GFN1-xTB calculations in tblite gave the change in volume per atom and distance to the site's neighbours listed here for 7 point defects in crystals that contain germanium.

| crystal | crystal structure | defect | change in volume (%) | mean distance to neighbours (Å) |
|---|---|---|---|---|
| Ge4Sn | I-4m2 | 12.5% Sb | 3.111 | 2.7141 |
| SiGe5C6 | P31m | 20% Al | 1.294 | 2.0745 |
| Ge3Sn | P3m1 | Sb-doped, cell of 36 atoms | 0.906 | 2.6775 |
| SiGe5 | R3 | As-doped, cell of 24 atoms | 0.688 | 2.5652 |
| Si3Ge | R3m | 2.08% Ga, +1% biaxial strain in the (0001) plane | 0.423 | 2.4820 |
| SiGe | P-6m2 | P-doped, cell of 36 atoms | -0.627 | 2.4735 |
| Ge5Sn | I-4m2 | In-doped, cell of 30 atoms | -0.735 | 2.6793 |

Ge4Sn with 12.5% Sb has the largest change in volume per atom in the table, 3.111 %, and In-doped Ge5Sn the smallest, -0.735 %. No clear link between change in volume per atom and distance to the site's neighbours appears in these values.